## Crystals that contain sulfur compared by formation energy, density, band gap and volume per atom

Using r2SCAN in VASP, we obtained the formation energy, density, band gap and volume per atom of 7 crystals that contain sulfur. The table shows them.

| crystal | formation energy (eV/atom) | density (g/cm³) | band gap (eV) | volume per atom (Å³) |
|---|---|---|---|---|
| GeAs2Te2S2 (Imm2) | 0.05 | 5.082 | 0.0 | 25.3 |
| SnPb3S4 (Pm-3m) | -0.59 | 6.880 | 0.0 | 26.2 |
| K2Sc2TeSO2 (Pmm2) | -2.08 | 2.890 | 0.0 | 25.8 |
| Zr2HfTiS8 (C222) | -1.61 | 4.003 | 0.4 | 23.0 |
| CuSiAsS (R3m) | -0.37 | 4.338 | 0.4 | 19.0 |
| MgZn3Te2S2 (P3m1) | -0.88 | 4.531 | 1.0 | 24.7 |
| CaCo2S4 (spinel) | -0.82 | 3.682 | 1.2 | 18.4 |

In most cases, a larger volume per atom goes with a smaller band gap. MgZn3Te2S2 and CuSiAsS go against this trend. The volume per atom of MgZn3Te2S2 is larger (24.7 Å³ against 19.0 Å³). Yet its band gap is larger: 1.0 eV against 0.4 eV. The mean volume per atom is 25.3 Å³ among the 3 crystals that contain tellurium and 21.6 Å³ among the remaining ones.

Whether every crystal here can be made is not settled by these calculations. Some are hypothetical.